## Crystals that contain copper: density, mean nearest-neighbour distance and density of states near the Fermi level

For 11 crystals that contain copper, density, mean nearest-neighbour distance and density of states near the Fermi level as calculated with PBEsol using Quantum ESPRESSO. Mean atomic mass follows from the formula, not from the calculations.

| crystal | structure | density (g/cm³) | mean nearest-neighbour distance (Å) | mean atomic mass (u) | DOS within 0.2 eV of the Fermi level (states/eV per atom) |
|---|---|---|---|---|---|
| CuSi | CsCl type | 5.8 | 2.568 | 46 | 0.40 |
| NiCu3 | Pmm2 | 9.4 | 2.473 | 62 | 0.55 |
| Ni2CuSn | Heusler | 9.7 | 2.552 | 75 | 0.53 |
| LaCu2Si | R-3m | 6.8 | 2.552 | 74 | 0.57 |
| Al5NiCuPt2 | P3m1 | 7.4 | 2.459 | 72 | 0.50 |
| Cu2Au | cubic Laves | 13.6 | 2.545 | 108 | 0.34 |
| Cu3Ir | I4/mmm | 13.1 | 2.568 | 96 | 0.81 |
| Al5CuAg4 | P-6m2 | 6.7 | 2.696 | 63 | 0.24 |
| Ti3Cu5IrW | Amm2 | 10.4 | 2.560 | 84 | 0.70 |
| Cu2Ge | P-62m | 8.1 | 2.438 | 67 | 0.29 |
| Al2Cu | I4_1/amd | 4.4 | 2.573 | 39 | 0.33 |

Mostly, a crystal with a higher mean atomic mass also has a higher density. Against the trend, LaCu2Si has a higher mean atomic mass than NiCu3, 74 u against 62 u, while its density of 6.8 g/cm³ is lower than the 9.4 g/cm³ of NiCu3. More room per atom (17.9 Å³ for LaCu2Si, 11.0 Å³ for NiCu3) makes LaCu2Si the less dense crystal, even with heavier atoms. For the 3 crystals that contain aluminium, the mean density is 6.2 g/cm³, compared with 9.6 g/cm³ for the rest. Of all entries, Cu2Au has the highest density and Al2Cu the lowest density, with 13.6 g/cm³ and 4.4 g/cm³.